## Crystals of space group Amm2 that contain nitrogen: maximum zone-centre phonon frequency without LO shift, bulk modulus and Young's modulus

The maximum zone-centre phonon frequency without LO shift, bulk modulus and Young's modulus shown below were not measured but calculated, with PBEsol in the unnamed code, for 12 crystals of space group Amm2 that contain nitrogen.

| crystal | max. phonon at Γ, no LO shift (cm⁻¹) | bulk modulus (GPa) | Young's modulus (GPa) |
|---|---|---|---|
| Ag5S4NCl2 | 514.2 | 63.3 | 39.0 |
| ZrMo3CN3 | 695.5 | 305.8 | 286.7 |
| HfTi3N2 | 629.4 | 213.3 | 300.0 |
| ZrNb3CN3 | 676.9 | 296.0 | 435.1 |
| ZrHf3CN3 | 636.4 | 270.9 | 437.0 |
| Ta2MoCN2 | 765.9 | 324.8 | 467.9 |
| Hf3Ta5N8 | 668.0 | 328.0 | 487.1 |
| TiTa2N3 | 591.1 | 323.8 | 537.5 |
| Ta5V3N8 | 724.3 | 353.8 | 551.3 |
| Nb2WCN2 | 636.1 | 349.3 | 568.6 |
| TaNbVN3 | 635.4 | 343.2 | 585.8 |
| Ta2NbN3 | 591.2 | 354.9 | 603.2 |

As a rule of thumb for this table, a higher bulk modulus mostly comes with a higher Young's modulus, even if not every pair of crystals follows it. Not every pair follows the trend, however. ZrMo3CN3 has a higher bulk modulus than ZrHf3CN3, with 305.8 GPa compared with 270.9 GPa, but its Young's modulus of 286.7 GPa is lower than the 437.0 GPa of ZrHf3CN3. We see the same kind of exception when we compare Ta5V3N8 with TaNbVN3. The bulk modulus of Ta5V3N8 is higher, 353.8 GPa rather than 343.2 GPa, but its Young's modulus is lower, with 551.3 GPa for Ta5V3N8 and 585.8 GPa for TaNbVN3. If we separate the crystals that contain tantalum from the others, we find a mean bulk modulus of 338.1 GPa for these 6 and 249.8 GPa for the remaining ones.